This table covers 6 crystals of space group Pmm2 that contain cobalt. For each crystal it gives lattice parameter b, Fermi velocity, density and lattice parameter c. The values come from PBE calculations run in VASP 6.6.1.

<table>
<tr><th>crystal</th><th>b (Å)</th><th>mean Fermi velocity (×10⁵ m/s)</th><th>density (g/cm³)</th><th>c (Å)</th></tr>
<tr><td>TiVCo2</td><td>4.15</td><td>2.3</td><td>7.230</td><td>4.433</td></tr>
<tr><td>TiTaCo2</td><td>4.24</td><td>2.6</td><td>10.473</td><td>4.608</td></tr>
<tr><td>TiNbCo2</td><td>4.24</td><td>2.5</td><td>7.827</td><td>4.639</td></tr>
<tr><td>CoNiGe2</td><td>3.42</td><td>3.3</td><td>8.327</td><td>4.887</td></tr>
<tr><td>CoPtSi2</td><td>3.24</td><td>3.6</td><td>9.838</td><td>5.024</td></tr>
<tr><td>CoAgAu2</td><td>4.61</td><td>2.9</td><td>14.155</td><td>5.122</td></tr>
</table>

Crystals with a larger lattice parameter c mostly have a higher Fermi velocity as well. The tendency does not hold for every pair. For TiNbCo2, the lattice parameter c is larger than for TiTaCo2 (4.639 Å and 4.608 Å), but the Fermi velocity is lower (2.5 ×10⁵ m/s and 2.6 ×10⁵ m/s). For CoPtSi2, the Fermi velocity is 3.6 ×10⁵ m/s. No other crystal in the table reaches this value. At the other end, TiVCo2 has the lowest Fermi velocity, 2.3 ×10⁵ m/s. Going down the group in the series TiVCo2 2.3 ×10⁵ m/s, TiNbCo2 2.5 ×10⁵ m/s, TiTaCo2 2.6 ×10⁵ m/s, the Fermi velocity increases at every step. Averaged over the 3 crystals that contain titanium, the Fermi velocity is 2.5 ×10⁵ m/s. Averaged over the others, it is 3.3 ×10⁵ m/s.